Computed band gap and formation energy in a set of crystals of space group C2/m

This table holds calculated band gap and formation energy for 11 crystals of space group C2/m. The method was LAK, and the program VASP 6.6.1. Mean atomic masses follow from the formulas alone and are not part of the computed results.

| crystal | band gap (eV) | formation energy (eV/atom) | mean atomic mass (u) |
|---|---|---|---|
| SiGeSn2 | 0.0 | 0.1494 | 84.5 |
| TaNbRe2 | 0.0 | -0.2727 | 161.6 |
| TaAs2 | 0.0 | -0.4243 | 110.3 |
| SnPb3S4 | 0.9 | -0.6869 | 108.6 |
| Mg6Te5Se | 1.0 | -0.8510 | 71.9 |
| Li5TaSe5 | 0.9 | -1.0996 | 55.5 |
| Mg6TeSe5 | 2.0 | -1.2058 | 55.7 |
| Li5TaS5 | 1.3 | -1.3702 | 34.2 |
| Li5TaO5 | 4.5 | -2.5898 | 26.9 |
| Sc2Ge2O7 | 5.1 | -2.8643 | 31.6 |
| Hf2SiGeO8 | 2.4 | -3.0216 | 48.8 |

A larger band gap mostly goes together with a lower formation energy in this table. Against the tendency, Mg6Te5Se shows a larger band gap than Li5TaSe5 (1.0 eV against 0.9 eV) together with a higher formation energy (-0.8510 eV/atom against -1.0996 eV/atom).

Among these crystals the formation energy is highest for SiGeSn2 (0.1494 eV/atom) and lowest for Hf2SiGeO8 (-3.0216 eV/atom). A mean formation energy of -2.8252 eV/atom is found for the 3 crystals that contain oxygen, and one of -0.7201 eV/atom for the others.